Elastic constant C44, isotopically pure lattice thermal conductivity at 300 K and shear modulus for a set of crystals that contain arsenic

UPET 0.3.1 was used to compute the elastic constant C44, isotopically pure lattice thermal conductivity at 300 K and shear modulus of 6 crystals that contain arsenic with PET-OMat-S+D3(BJ). The table collects the results.

```
crystal,structure,C44 (GPa),"lattice thermal conductivity at 300 K, single isotopes (W/(m K))",shear modulus (GPa)
Al2BAsP2,I-4m2,58.4,26.97,52.5
Al2GaAsP2,I-4m2,58.3,42.74,45.0
Al2InAsP2,I-4m2,49.6,27.73,37.4
Al2AsP,P3m1,35.0,47.56,42.2
In7Sb3As4,R3m,16.5,5.33,19.3
CsZnAs,P-6m2,12.0,2.92,19.1
```

There is a clear trend. A higher shear modulus tends to come with a higher elastic constant C44. A few crystals may break it. The tendency does not hold for Al2AsP and Al2InAsP2. With 42.2 GPa against 37.4 GPa, Al2AsP has the higher shear modulus, but with 35.0 GPa against 49.6 GPa, its elastic constant C44 is lower.